Volume per atom and minimum direct gap of crystals that contain magnesium

Below are volume per atom and minimum direct gap for 9 crystals that contain magnesium. The values come from TPSS calculations run in VASP 6.6.1.

| crystal | volume per atom (Å³) | minimum direct gap (eV) |
|---|---|---|
| BaMg2Bi2 (P-3m1) | 34.415 | 0.7 |
| MgAlSe2I (P2/m) | 28.061 | 1.5 |
| Mg6Sb3As (R-3m) | 27.925 | 0.4 |
| MgPb2Se2S (P3m1) | 25.505 | 0.8 |
| Mg2Si (antifluorite) | 21.394 | 2.0 |
| Mg4HfN4 (P-43m) | 13.173 | 2.7 |
| MgO (P6_3/mmc) | 11.208 | 3.4 |
| MgF2 (rutile) | 11.076 | 7.3 |
| Mg2SiO4 (spinel) | 9.509 | 5.0 |

The table shows a tendency: a larger minimum direct gap goes mostly with a smaller volume per atom. The tendency does not always hold. For BaMg2Bi2, the minimum direct gap is larger than for Mg6Sb3As (0.7 eV against 0.4 eV), and still its volume per atom is larger (34.415 Å³ against 27.925 Å³).